Computed formation energy, elastic constant C11, elastic constant C33 and elastic constant C13 of crystals of four elements

Here we turn to 7 crystals of four elements. Their formation energy, elastic constant C11, elastic constant C33 and elastic constant C13, as listed in the table, come from calculations with MACE-MPA-0 performed in MACE.

| crystal | structure | formation energy (eV/atom) | C11 (GPa) | C33 (GPa) | C13 (GPa) |
|---|---|---|---|---|---|
| Cs2Mg3SeN2 | P6/mmm | -0.2291 | 52.02 | 32.00 | 0 |
| Zn4TeSe2S | P3m1 | -0.6515 | 83.87 | 107.71 | 31 |
| In3NiAg2Au9 | P3m1 | -0.0196 | 95.22 | 105.84 | 66 |
| SrTiRu2Si2 | P4mm | -0.4858 | 163.67 | 60.22 | 49 |
| CoNiRu2Si8 | R3m | -0.3591 | 191.16 | 230.10 | 152 |
| SrSc2SnO6 | R3 | -2.9714 | 245.87 | 188.70 | 79 |
| YScTi2O6 | P-3m1 | -3.3028 | 248.10 | 248.63 | 125 |

Broadly speaking, formation energy and elastic constant C11 move in opposite directions: the crystals whose formation energy is higher mostly show a lower elastic constant C11. Counter to this trend, the formation energy of CoNiRu2Si8 (-0.3591 eV/atom) is higher than that of Zn4TeSe2S (-0.6515 eV/atom), and yet the elastic constant C11 of CoNiRu2Si8 (191.16 GPa) is higher than that of Zn4TeSe2S (83.87 GPa). At the upper end of the formation energy values stands In3NiAg2Au9 with -0.0196 eV/atom. The lower end is held by YScTi2O6, with -3.3028 eV/atom.